Below are the lattice thermal conductivity at 300 K and longitudinal speed of sound of 8 crystals that contain boron. All values were calculated with PBEsol in the unnamed code.

```
crystal             lattice thermal conductivity at 300 K (W/(m K))  longitudinal speed of sound (km/s)
B5SbAs3P (R3m)                                                232.4                               7.596
GaB2SbAs2 (P3m1)                                               46.1                               5.790
AlInBP3 (Cm)                                                   27.5                               6.712
B3SbAsP (P3m1)                                                161.8                               7.518
B2PN (Pmn2_1)                                                  77.3                              12.438
AlInBAs3 (Cm)                                                  20.4                               5.246
Ga4B2Sb3As3 (P3m1)                                              5.2                               4.469
B7Sb2As2P3 (R3m)                                              152.2                               7.856
```

Among these crystals, the lattice thermal conductivity at 300 K is highest for B5SbAs3P (232.4 W/(m K)) and lowest for Ga4B2Sb3As3 (5.2 W/(m K)). As a tendency, the lattice thermal conductivity at 300 K increases with the longitudinal speed of sound, so crystals with a higher longitudinal speed of sound mostly show a higher lattice thermal conductivity at 300 K. The tendency does not hold for B2PN and B5SbAs3P. Although the longitudinal speed of sound of B2PN is higher (12.438 km/s against 7.596 km/s), its lattice thermal conductivity at 300 K is lower (77.3 W/(m K) against 232.4 W/(m K)). On average, the lattice thermal conductivity at 300 K is 130.2 W/(m K) for the 5 crystals that contain phosphorus and 23.9 W/(m K) for the rest.

These calculations do not show whether all of these crystals can be made, and some of them exist only on paper.